### Table of volume per atom and lattice parameter c for crystals of space group R-3c that contain selenium

The table holds the volume per atom and lattice parameter c of 6 crystals of space group R-3c that contain selenium. All values are my own calculations with PET-OMAD-S, run in UPET 0.3.1.

| crystal | volume per atom (Å³) | c (Å) |
|---|---|---|
| Y2Se3 | 27.9 | 19.1908 |
| In2Se3 | 25.4 | 18.5198 |
| Sc2Se3 | 23.6 | 18.3617 |
| Ga2Se3 | 21.3 | 17.5413 |
| Al2Se3 | 20.4 | 17.2350 |
| LaGaSe3 | 24.1 | 15.5910 |

As a rule, a larger lattice parameter c goes with a larger volume per atom in this table. An exception I find is Ga2Se3, whose lattice parameter c (17.5413 Å) is larger than that of LaGaSe3 (15.5910 Å) while its volume per atom (21.3 Å³) is smaller than that of LaGaSe3 (24.1 Å³).

I find the lattice parameter c increasing at every step of the series Al2Se3 17.2350 Å, Ga2Se3 17.5413 Å, In2Se3 18.5198 Å. In this set the lattice parameter c is smallest for LaGaSe3 (15.5910 Å) and largest for Y2Se3 (19.1908 Å).